This log entry collects the volume per atom and density of 7 crystals that contain ytterbium, calculated at the r2SCAN level in the unnamed code. Unlike the other columns, the mean atomic mass was not obtained from the calculations. It follows from the formula.

```json
[
  {"crystal": "YbTe", "structure": "rock salt", "volume per atom (Å³)": 30.881, "mean atomic mass (u)": 150, "density (g/cm³)": 8.08},
  {"crystal": "YbSe", "structure": "rock salt", "volume per atom (Å³)": 24.683, "mean atomic mass (u)": 126, "density (g/cm³)": 8.48},
  {"crystal": "Yb4Se3S", "structure": "Pm-3m", "volume per atom (Å³)": 23.906, "mean atomic mass (u)": 120, "density (g/cm³)": 8.35},
  {"crystal": "YbS", "structure": "rock salt", "volume per atom (Å³)": 21.457, "mean atomic mass (u)": 103, "density (g/cm³)": 7.94},
  {"crystal": "Yb2SO", "structure": "P4/mmm", "volume per atom (Å³)": 17.723, "mean atomic mass (u)": 99, "density (g/cm³)": 9.23},
  {"crystal": "YbO", "structure": "rock salt", "volume per atom (Å³)": 13.570, "mean atomic mass (u)": 95, "density (g/cm³)": 11.57},
  {"crystal": "YbC6", "structure": "P6_3/mmc", "volume per atom (Å³)": 10.198, "mean atomic mass (u)": 35, "density (g/cm³)": 5.70}
]
```

At the top of the range sits YbO, with a density of 11.57 g/cm³. YbC6 is at the bottom with 5.70 g/cm³. For this set, density shows no obvious dependence on volume per atom. Mean atomic mass over volume per atom is the density. In units of u and Å³, the conversion to g/cm³ is a factor of 1.6605. For YbO 11.57 g/cm³, YbS 7.94 g/cm³, YbSe 8.48 g/cm³, YbTe 8.08 g/cm³, where only one element changes down a group, the density goes up at some steps and down at others.